For 7 crystals of two elements, the table gives the elastic constant C33, density and elastic constant C13 that UPET 0.3.1 yields at the PET-OMat-S level.

```
crystal           C33 (GPa)  density (g/cm³)  C13 (GPa)
LiTi2 (P6_3/mmc)     132.04            3.496         48
CrP2 (P6/mmm)        147.70            4.744         76
Mn2P (I4/mcm)        154.58            7.072         81
PbC3 (P-4m2)         177.02            8.349         33
Mn3Pd (P-6m2)        192.18            9.166        -22
ZrHf (WC type)       188.17            9.778         60
FePd3 (P4/mmm)       178.08           10.683        106
```

The table places FePd3 at the top in density, with 10.683 g/cm³, and LiTi2 at the bottom, with 3.496 g/cm³. Where the elastic constant C33 is higher, the density is usually higher too. Mn3Pd and FePd3 run against this tendency: Mn3Pd has the higher elastic constant C33 of the two (192.18 GPa against 178.08 GPa), yet its density, 9.166 g/cm³, is lower than that of FePd3, 10.683 g/cm³.